**Crystals that contain vanadium, calculated mean nearest-neighbour distance and density of states near the Fermi level**

Below are the mean nearest-neighbour distance and density of states near the Fermi level of 9 crystals that contain vanadium. The values come from PBE+D3(BJ) calculations done in GPAW 26.7.0, not from measurement.

| crystal | mean nearest-neighbour distance (Å) | DOS within 0.2 eV of the Fermi level (states/eV per atom) |
|---|---|---|
| TaVTe4 (P2/m) | 2.718 | 0.55 |
| VAlTe4 (P2/m) | 2.694 | 0.61 |
| Ti2VTe3Se3 (P3m1) | 2.587 | 0.49 |
| TaVH2S6 (R3) | 1.939 | 0.31 |
| VInP2Br2 (P-6m2) | 2.604 | 0.58 |
| VPtS4 (P2/m) | 2.377 | 0.43 |
| V2AsPS6 (Cm) | 2.233 | 0.52 |
| VWAs2Cl2 (P-6m2) | 2.547 | 0.61 |
| HfTaVS6 (P3m1) | 2.457 | 0.35 |

The mean nearest-neighbour distance and the density of states near the Fermi level broadly follow each other in this table: where one is larger, the other is mostly higher. Compare TaVTe4 and VWAs2Cl2: TaVTe4 has a larger mean nearest-neighbour distance, 2.718 Å against 2.547 Å, and still its density of states near the Fermi level of 0.55 states/eV per atom is lower than the 0.61 states/eV per atom of VWAs2Cl2. Of all entries, TaVTe4 has the largest mean nearest-neighbour distance (2.718 Å), while TaVH2S6 has the smallest (1.939 Å).